## Results for crystals of space group R-3m that contain silicon: elastic constant C12 and longitudinal speed of sound

The table lists the elastic constant C12 and longitudinal speed of sound of 6 crystals of space group R-3m that contain silicon. All values were calculated with PET-OMat-S in UPET.

```
crystal     C12 (GPa)  longitudinal speed of sound (km/s)
CoCuSi4           114                               6.196
HfNbSi2            88                               4.932
ZnFe6Si            50                               4.816
HfNiSi4           106                               5.947
CoIrSi4           111                               5.698
Ta2Nb2WSi5        100                               5.036
```

The highest longitudinal speed of sound in the table belongs to CoCuSi4, with 6.196 km/s. The lowest belongs to ZnFe6Si, with 4.816 km/s. Where the elastic constant C12 is higher, the longitudinal speed of sound is mostly higher too. CoIrSi4 and HfNiSi4 go against this tendency. CoIrSi4 has the higher elastic constant C12, 111 GPa against 106 GPa. Yet its longitudinal speed of sound is lower, 5.698 km/s against 5.947 km/s.